Computed Fermi velocity and density of states near the Fermi level of crystals that contain nickel

We report the Fermi velocity and density of states near the Fermi level of 17 crystals that contain nickel. All values were computed with LDA in GPAW 26.7.0. The crystal structures were relaxed beforehand with r2SCAN.

```
crystal,structure,mean Fermi velocity (×10⁵ m/s),DOS within 0.2 eV of the Fermi level (states/eV per atom)
BaNiIr2,R3m,1.1,1.0
NiPt2Rh,P3m1,2.6,1.8
CoNi,NiAs type,3.2,1.0
FeNiPt2,P3m1,3.5,1.0
NiS,NiAs type,3.6,0.6
LaNi2Si,R-3m,4.2,0.7
BaZn2Ni,R3m,4.5,0.7
BaNiCu2,R3m,4.6,0.6
InNiAu2,P4/mmm,5.3,0.6
NiIrSiGe,Pmm2,5.5,0.3
MgGaNi2,Heusler,5.6,0.6
Ni2AuSn,F-43m,6.0,0.6
Ni2CuSn,F-43m,6.2,0.6
Ni2CuSn,Heusler,6.3,0.5
AlNi,R-3m,6.4,0.4
Ni2AuSi,Heusler,6.5,0.5
AlNi,CsCl type,7.5,0.4
```

The Fermi velocity spans from 1.1 ×10⁵ m/s for BaNiIr2 to 7.5 ×10⁵ m/s for AlNi (CsCl type). In most cases, the crystals with a higher Fermi velocity have a lower density of states near the Fermi level. Ni2CuSn (Heusler) and NiIrSiGe run against this trend. Ni2CuSn (Heusler) has the higher Fermi velocity (6.3 ×10⁵ m/s against 5.5 ×10⁵ m/s). Yet its density of states near the Fermi level is higher (0.5 states/eV per atom against 0.3 states/eV per atom). We separate the 3 crystals that contain barium from the rest. Their mean Fermi velocity is 3.4 ×10⁵ m/s, against 5.2 ×10⁵ m/s for the others.